## Results for films with (110) faces that contain selenium: ionisation energy, electron affinity and mean nearest-neighbour distance

Calculations with PBE in VASP 6.6.1 yield the ionisation energy, electron affinity and mean nearest-neighbour distance for 18 films with (110) faces that contain selenium. These values make up the table.

```
crystal         crystal structure                     film  ionisation energy (eV)  electron affinity (eV)  mean nearest-neighbour distance (Å)
SiSe2(110)                  I-42d                    6.0 Å                   6.121                   4.291                               2.2060
HgSe(110)             zinc blende                    8.9 Å                   5.372                   4.788                               2.6315
Pb2SeS(110)                P4/mmm                    9.2 Å                   4.432                   3.669                               2.9478
GaAgSe2(110)                I-42d                    8.6 Å                   5.671                   4.361                               2.4545
GaCuSe2(110)                I-42d                    4.0 Å                   5.569                   3.779                               2.3657
Cd3Se2S(110)               Cmc2_1                    8.5 Å                   5.926                   4.316                               2.5660
PbSe(110)               rock salt                   10.9 Å                   4.477                   4.329                               2.9875
In2Se3(110)                  Imm2                   11.6 Å                   6.000                   4.750                               2.5688
ZnBeSe2(110)                I-42d                    3.9 Å                   6.144                   3.049                               2.2175
CdSe(110)             zinc blende                    4.4 Å                   5.767                   3.891                               2.6034
InAgSe2(110)                I-42d                    6.6 Å                   5.653                   4.333                               2.5849
NaAgSe(110)                     –  10 Å, Ag at the surface                   5.510                   4.962                               2.7798
Na2Se(110)           antifluorite                   19.3 Å                   4.617                   2.703                               2.9265
Si7Se2S12(110)                  –  14 Å, Se at the surface                   6.337                   4.205                               2.1368
Pb3SeS2(110)               I4/mmm                   12.2 Å                   4.486                   3.337                               2.8186
ZrSnSe4(110)                 Imma                   10.9 Å                   5.876                   5.255                               2.6132
TiSnSe4(110)                 Imma                    8.0 Å                   5.779                   5.519                               2.5417
ZrSeS(110)                   Imma                    5.3 Å                   5.791                   4.661                               2.4792
```

Among these crystals, Si7Se2S12(110) reaches the highest ionisation energy. The crystal with the lowest ionisation energy is Pb2SeS(110). Crystals with a higher ionisation energy tend to have a smaller mean nearest-neighbour distance. The tendency does not hold for ZrSnSe4(110) and GaCuSe2(110). Although the ionisation energy is higher for ZrSnSe4(110), at 5.876 eV compared with 5.569 eV, its mean nearest-neighbour distance of 2.6132 Å is larger than the 2.3657 Å of GaCuSe2(110). A further exception appears when In2Se3(110) is compared with GaAgSe2(110). Here In2Se3(110) shows the higher ionisation energy (6.000 eV against 5.671 eV). Yet its mean nearest-neighbour distance of 2.5688 Å is larger than the 2.4545 Å found for GaAgSe2(110).